Point defects in crystals that contain aluminium: change in volume per atom and maximum gap near the Fermi level

The calculations cover 8 point defects in crystals that contain aluminium. They were run with PBE in VASP. The table collects the resulting change in volume per atom and maximum gap near the Fermi level.

| crystal | crystal structure | defect | change in volume (%) | max. gap near the Fermi level (eV) |
|---|---|---|---|---|
| Sc2AlN3 | C2/m | 25% Sr | 22.156 | 2.001 |
| Mg2NbAlO6 | R3 | 25% Au | 4.171 | 1.997 |
| Al3InAs4 | P-43m | Si-doped, cell of 32 atoms | 0.047 | 1.063 |
| Al2O3 | Pnnm | 8.33% P | 2.622 | 0.942 |
| Al2InN3 | Cmc2_1 | 16.7% O | 2.537 | 0.800 |
| ScAlN2 | P4/mmm | Hf-doped, +2% biaxial strain in the (001) plane, cell of 32 atoms | 0.158 | 0.774 |
| Al3B2As3P2 | R3m | C-doped, cell of 30 atoms | -3.725 | 0.693 |
| Al2Ga3InN6 | P3m1 | 5.56% C | 0.474 | 0.567 |

Of all crystals in the table, Sc2AlN3 with 25% Sr has the largest change in volume per atom, at 22.156 %. The smallest change in volume per atom belongs to C-doped Al3B2As3P2, at -3.725 %. Crystals with a larger maximum gap near the Fermi level mostly have a larger change in volume per atom as well. This is a tendency, not a strict rule. One exception is Si-doped Al3InAs4 against Al2InN3 with 16.7% O. Si-doped Al3InAs4 has the larger maximum gap near the Fermi level (1.063 eV against 0.800 eV). Yet its change in volume per atom is smaller: 0.047 % against 2.537 %. The maximum gap near the Fermi level of Sc2AlN3 with 25% Sr is 2.001 eV, and that of Mg2NbAlO6 with 25% Au is 1.997 eV. These are close. The change in volume per atom is not: 22.156 % for Sc2AlN3 with 25% Sr, 4.171 % for Mg2NbAlO6 with 25% Au.